Calculated distance to the site's neighbours and change in volume per atom of indium-doped crystals

Calculations with PBEsol, run in VASP, supply the distance to the site's neighbours and change in volume per atom of the 11 indium-doped crystals in the table.

| crystal | crystal structure | defect | mean distance to neighbours (Å) | change in volume (%) |
|---|---|---|---|---|
| MgZn5O6 | P3m1 | In-doped, cell of 36 atoms | 2.10 | 2.29 |
| AlGa2SbAs2 | Imm2 | In-doped, cell of 30 atoms | 2.63 | 1.41 |
| CaPbF4 | R-3m | In-doped, −1% biaxial strain in the (0001) plane, cell of 24 atoms | 2.43 | -1.15 |
| Zn2CdO3 | P3m1 | In-doped, cell of 36 atoms | 2.07 | -0.10 |
| NiPdTe2Se2 | P2/m | In-doped, cell of 24 atoms | 2.82 | 3.13 |
| Si9Ge | Cm | In-doped, cell of 30 atoms | 2.54 | 1.80 |
| La2CuAgSi2 | P-6m2 | In-doped, cell of 24 atoms | 2.53 | 1.22 |
| Li3Pb | Fm-3m | In-doped, cell of 32 atoms | 2.88 | -0.14 |
| TlPbI3 | Cmcm | In-doped, cell of 30 atoms | 3.10 | -1.21 |
| Lu2CdS4 | spinel | In-doped, cell of 28 atoms | 2.63 | -0.17 |
| Li2Mg2BiAs | P-4m2 | In-doped, cell of 24 atoms | 3.10 | 1.94 |

The change in volume per atom varies from crystal to crystal without any evident link to the distance to the site's neighbours. The distance to the site's neighbours hardly separates In-doped MgZn5O6 from In-doped Zn2CdO3, at 2.10 Å and 2.07 Å, while the change in volume per atom does, at 2.29 % and -0.10 %.